This table contains calculated values of the elastic constant C33, minimum optical phonon frequency and elastic constant C44 for 11 crystals that contain nickel. The calculations were made with PET-OMat-S in UPET.

```
crystal     structure  C33 (GPa)  min. optical phonon at Γ (cm⁻¹)  C44 (GPa)
SrNiAgAs2       I-4m2      99.33                               37         23
NaLaNi4Si2      P-6m2      85.47                               48         15
Co2NiIrSi8        R3m     226.31                               63         50
SrZrNi10       P6/mmm     278.97                               82         68
CaCoNiAs2       I-4m2     109.62                               85         47
Co9Ni2Pt       P4/mmm     223.29                               95        140
HfNi2SnO6          R3     218.64                              126         73
TiNi6Si4        P-6m2     249.65                              130         90
TaAlNiRu         P4mm     233.47                              132         75
Co4NiSi10        I4/m     224.41                              160         77
Co2Ni          I4/mmm     245.09                              177        139
```

The minimum optical phonon frequency ranges from 37 cm⁻¹ for SrNiAgAs2 to 177 cm⁻¹ for Co2Ni. Crystals with a higher minimum optical phonon frequency tend to have a higher elastic constant C44 as well. This does not hold for TaAlNiRu and Co9Ni2Pt. The minimum optical phonon frequency of TaAlNiRu is higher, 132 cm⁻¹ against 95 cm⁻¹, while its elastic constant C44 is lower, 75 GPa against 140 GPa.